### Calculated values of mean nearest-neighbour distance and surface energy across films that contain tin

The table that follows reports the mean nearest-neighbour distance and surface energy of 10 films that contain tin, each calculated with MACE-MPA-0 in MACE.

| crystal | crystal structure | film | mean nearest-neighbour distance (Å) | surface energy (J/m²) |
|---|---|---|---|---|
| Sn4PbSe5(100) | I4/mmm | 8.6 Å | 2.817 | 0.2 |
| Ba2Sn(010) | Pnma | 5.7 Å | 3.453 | 0.3 |
| BaSn(001) | Cmcm | 14.2 Å | 3.292 | 0.5 |
| NiPdSn4(101) | P4/mmm | 7.3 Å | 2.720 | 0.5 |
| Ge3Sn2C(11-20) | P3m1 | 3.9 Å | 2.245 | 0.6 |
| ZnSnO3(100) | C2/m | 6.3 Å | 1.984 | 0.6 |
| MgSnO2(010) | P2_1/m | 3.5 Å | 2.024 | 0.7 |
| MoSiSn(0001) | P3_212 | 4.7 Å | 2.576 | 0.9 |
| SnGeSiC(11-20) | P3m1 | 5.6 Å | 2.044 | 1.0 |
| Sr2SnO4(110) | Cmce | 5.2 Å | 2.134 | 1.0 |

In general, the surface energy is lower where the mean nearest-neighbour distance is larger, although the trend is not strict. Compare Sr2SnO4(110) with ZnSnO3(100). The mean nearest-neighbour distance is larger for Sr2SnO4(110) (2.134 Å against 1.984 Å), but the surface energy of Sr2SnO4(110) is higher (1.0 J/m² against 0.6 J/m²).